Minimum direct gaps of crystals that contain iodine

For 6 crystals that contain iodine, the minimum direct gaps were calculated with PBE+D3 in ABINIT 10.8.3. The results are listed in the table below. All calculations used structures previously relaxed with PBE+D3(BJ). The mean atomic mass follows from the formula of each crystal and therefore does not depend on the calculations.

| crystal | minimum direct gap (eV) | mean atomic mass (u) |
|---|---|---|
| As2IBrO2 (P4mm) | 1.26 | 64.77 |
| Sb2IBrO2 (P4mm) | 1.66 | 80.39 |
| Bi2IBrO2 (P4mm) | 2.00 | 109.46 |
| BiSbI6 (R3) | 2.16 | 136.52 |
| PbI2 (R-3m) | 2.19 | 153.67 |
| CdI2 (P-3m1) | 2.30 | 122.07 |

The minimum direct gap ranges from 1.26 eV for As2IBrO2 to 2.30 eV for CdI2. Sorted by mean atomic mass, the crystals fall roughly into the same order by minimum direct gap. A higher mean atomic mass usually comes with a larger minimum direct gap. The tendency does not hold for BiSbI6 and CdI2. The mean atomic mass of BiSbI6, 136.52 u, is higher than that of CdI2, 122.07 u, but its minimum direct gap, 2.16 eV, is smaller than the 2.30 eV of CdI2. The minimum direct gap increases at each step of the series As2IBrO2 1.26 eV, Sb2IBrO2 1.66 eV, Bi2IBrO2 2.00 eV, in which only one element changes, moving down a group of the periodic table.